Calculated degree of spin polarisation near the Fermi level and volume per atom of crystals that contain vanadium

We calculated the degree of spin polarisation near the Fermi level and volume per atom of 8 crystals that contain vanadium with PBEsol, using Quantum ESPRESSO. The results are given in the table.

| crystal | structure | degree of spin polarisation (%) | volume per atom (Å³) |
|---|---|---|---|
| VMnP2 | P-3m1 | 9.8 | 12.4 |
| Hf3VN4 | P4/mmm | 25.4 | 10.8 |
| ZrHfVN3 | I4mm | 28.0 | 10.8 |
| V3Sb2Se3 | P-62m | 52.8 | 19.4 |
| NaVSe2 | R-3m | 100.0 | 20.3 |
| VAlO3 | R32 | 100.0 | 9.2 |
| HfVO4 | I-4m2 | 94.5 | 12.2 |
| VSiC2 | P3m1 | 10.7 | 10.9 |

Of all entries, NaVSe2 has the largest volume per atom (20.3 Å³). VAlO3 has the smallest (9.2 Å³). In this set, the volume per atom does not follow the degree of spin polarisation near the Fermi level in any clear way.